**Crystals that contain sodium compared by formation energy and band gap**

None of the values in this table are measured. The formation energy and band gap of these 10 crystals that contain sodium come from r2SCAN calculations carried out in VASP. One column is not a result of the calculations at all: the mean atomic mass is given by the formula.

```
crystal     structure  mean atomic mass (u)  formation energy (eV/atom)  band gap (eV)
NaLuRhSb       P4_222                   106                     −0.4703            0.0
Na2AlGaTe4         Pc                    82                     −0.7795            2.2
KNaI2            R-3m                    79                     −1.7047            4.5
Na2YAgBr6       Fm-3m                    72                     −1.6201            3.1
NaLaHf2O6      P4/mmm                    61                     −3.5984            4.2
KNa5Sb2          P3m1                    50                     −0.5629            0.9
NaZn3Al        P6/mmm                    49                      0.0371            0.0
Rb3NaH4          Fmm2                    35                     −0.2264            3.1
NaCuO2           Cmcm                    30                     −1.1681            0.7
Na2Be2O3       P2_1/c                    16                     −2.3617            5.2
```

The formation energy runs from −3.5984 eV/atom for NaLaHf2O6 up to 0.0371 eV/atom for NaZn3Al. A higher formation energy usually goes with a smaller band gap in this table. This is a tendency, and it has exceptions. The tendency does not hold everywhere. Take Rb3NaH4 and NaCuO2: Rb3NaH4 has the higher formation energy, −0.2264 eV/atom against −1.1681 eV/atom, but its band gap of 3.1 eV is larger than the 0.7 eV of NaCuO2. The mean formation energy is −2.3761 eV/atom for the 3 crystals that contain oxygen and −0.7610 eV/atom for all the others.